The following table presents calculated values of the outward shift of the neighbours, defect formation energy and maximum shift of a host atom for 10 point defects in crystals that contain tellurium. The calculations were performed in UPET 0.3.1 with PET-MAD-S 1.6.

```
crystal     crystal structure                                                                 defect  mean outward shift of neighbours (Å)  defect formation energy (eV)  max. shift of a host atom (Å)
Cd2TeSe                  C222  Cd vacancy, −3.6% biaxial strain in the (110) plane, cell of 31 atoms                                −0.281                           2.4                           0.42
WTeSe                       –                                    Se vacancy, sheet, cell of 35 atoms                                −0.145                           3.1                           0.28
Hg4TeSeS2               P-4m2                                    Se-on-Te antisite, cell of 32 atoms                                −0.118                          −0.2                           0.12
Zn2HgTe2Se               P3m1                   Zn vacancy (next to 3 Se and 1 Te), cell of 23 atoms                                −0.041                           2.2                           0.17
Pb2TeS                   R-3m                                    Te-on-Pb antisite, cell of 28 atoms                                −0.001                           2.1                           0.51
SnSb2Te4                    –                             Te-on-Sn antisite, sheet, cell of 28 atoms                                 0.034                           1.3                           0.31
MoTe2                       –               Mo-on-Te antisite (site 1 of 2), sheet, cell of 36 atoms                                 0.045                           4.3                           0.30
ZrTiPTe2                    –            Te vacancy (next to 1 Ti and 2 Zr), sheet, cell of 19 atoms                                 0.172                           2.2                           0.24
CdTe              zinc blende                                    Te-on-Cd antisite, cell of 32 atoms                                 0.173                           1.4                           0.28
HfTeS                       –                                    Te vacancy, sheet, cell of 35 atoms                                 0.351                           1.9                           0.35
```

Among these crystals, the maximum shift of a host atom is largest for the Te-on-Pb antisite in Pb2TeS (0.51 Å) and smallest for the Se-on-Te antisite in Hg4TeSeS2 (0.12 Å). The maximum shift of a host atom does not appear to follow the defect formation energy in any consistent way across this set of crystals.

Energies are reported for neutral defects, the atoms being exchanged with the pure elements.